Density, lattice parameter b and lattice parameter c of crystals of space group P2/c that contain oxygen

Here we look at 8 crystals of space group P2/c that contain oxygen. The table shows their density, lattice parameter b and lattice parameter c. We calculated these values with AM05, using SIESTA.

| crystal | density (g/cm³) | b (Å) | c (Å) |
|---|---|---|---|
| HfTiO4 | 6.36 | 5.47 | 5.750 |
| YNbO4 | 5.61 | 5.41 | 5.297 |
| LuNbO4 | 7.84 | 5.33 | 5.239 |
| LaNbO4 | 6.00 | 5.68 | 5.472 |
| YTaO4 | 7.60 | 5.44 | 5.290 |
| ZrTiO4 | 4.38 | 5.50 | 5.779 |
| TaInO4 | 8.15 | 5.83 | 5.174 |
| MgWO4 | 6.76 | 5.72 | 4.950 |

The lattice parameter c is largest for ZrTiO4. Its value is 5.779 Å. The lattice parameter c is smallest for MgWO4. Its value is 4.950 Å. Now compare the density with the lattice parameter c. Crystals with a higher density mostly have a smaller lattice parameter c. This is a tendency, not a strict rule.

The trend has exceptions, and HfTiO4 and YNbO4 are one example. HfTiO4 has a higher density than YNbO4 (6.36 g/cm³ versus 5.61 g/cm³). Still, the lattice parameter c of HfTiO4 is larger (5.750 Å versus 5.297 Å). LuNbO4 and MgWO4 give a further exception. Look first at the density. LuNbO4 has 7.84 g/cm³, and MgWO4 has 6.76 g/cm³. Now look at the lattice parameter c. LuNbO4 has 5.239 Å, and MgWO4 has 4.950 Å. So the lattice parameter c of LuNbO4 is larger, even though its density is higher.